**Crystals of three elements: effective hole mass and mean nearest-neighbour distance**

Here we turn to 9 crystals of three elements. Their effective hole mass and mean nearest-neighbour distance, as calculated with r2SCAN in the unnamed code, are listed in the table that follows.

| crystal | structure | hole mass (mₑ) | mean nearest-neighbour distance (Å) |
|---|---|---|---|
| ZnGeAs2 | I-42d | 0.091 | 2.45 |
| CuAgCl2 | P3m1 | 1.180 | 2.35 |
| Na6S5O | P31m | 2.903 | 2.26 |
| Si4Se7S | C2 | 1.048 | 2.25 |
| AlIn2N3 | Immm | 0.541 | 2.17 |
| Ag4SO | P-43m | 0.528 | 2.11 |
| ScTaO4 | Cmmm | 2.080 | 2.00 |
| TiSiC2 | Cm | 0.875 | 1.92 |
| BiPO4 | Cmcm | 0.715 | 1.68 |

Within this set of crystals, the effective hole mass and the mean nearest-neighbour distance vary without any clear connection between them. The mean nearest-neighbour distance ranges from 1.68 Å for BiPO4 up to 2.45 Å for ZnGeAs2.